# Computed maximum atomic spin moment and gap between filled and empty levels, point defects in crystals that contain chlorine

Here we list 11 point defects in crystals that contain chlorine together with their maximum atomic spin moment and gap between filled and empty levels. The values are results of rev-vdW-DF2 calculations that we run in VASP.

```json
[
  {"crystal": "TaI2Cl2", "crystal structure": "Immm", "defect": "Cu interstitial, cell of 31 atoms", "max. spin moment of an atom (μB)": 0.18, "gap between filled and empty levels (eV)": 0.00},
  {"crystal": "NiCl2", "crystal structure": "R-3m", "defect": "4.17% Se, −2% biaxial strain in the (0001) plane", "max. spin moment of an atom (μB)": 1.41, "gap between filled and empty levels (eV)": 0.00},
  {"crystal": "CrInCl2O2", "crystal structure": "Pmm2", "defect": "V-doped, cell of 24 atoms", "max. spin moment of an atom (μB)": 2.96, "gap between filled and empty levels (eV)": 0.00},
  {"crystal": "ScAlCl6", "crystal structure": "R3", "defect": "Cl vacancy (site 2 of 2), cell of 31 atoms", "max. spin moment of an atom (μB)": 0.32, "gap between filled and empty levels (eV)": 0.06},
  {"crystal": "SbI3Cl8", "crystal structure": "P-1", "defect": "11.1% Se", "max. spin moment of an atom (μB)": 0.17, "gap between filled and empty levels (eV)": 0.09},
  {"crystal": "BiSCl", "crystal structure": "Pnma", "defect": "Bi vacancy, cell of 23 atoms", "max. spin moment of an atom (μB)": 0.18, "gap between filled and empty levels (eV)": 0.17},
  {"crystal": "Mg3ICl5", "crystal structure": "P31m", "defect": "Cu interstitial, cell of 28 atoms", "max. spin moment of an atom (μB)": 0.26, "gap between filled and empty levels (eV)": 0.18},
  {"crystal": "CrCl3", "crystal structure": "R-3", "defect": "Cl vacancy, cell of 31 atoms", "max. spin moment of an atom (μB)": 3.17, "gap between filled and empty levels (eV)": 0.51},
  {"crystal": "BeCl2", "crystal structure": "Ibam", "defect": "25% Te", "max. spin moment of an atom (μB)": 0.46, "gap between filled and empty levels (eV)": 0.60},
  {"crystal": "SnCl2", "crystal structure": "Pnma", "defect": "25% Al", "max. spin moment of an atom (μB)": 0.24, "gap between filled and empty levels (eV)": 0.66},
  {"crystal": "CrClO", "crystal structure": "Pmmn", "defect": "O interstitial, cell of 25 atoms", "max. spin moment of an atom (μB)": 2.84, "gap between filled and empty levels (eV)": 0.68}
]
```

A mean gap between filled and empty levels of 0.09 eV holds for the 3 crystals that contain iodine, against 0.34 eV for the remaining ones. Sorting by gap between filled and empty levels does not bring the maximum atomic spin moment values into any clear order.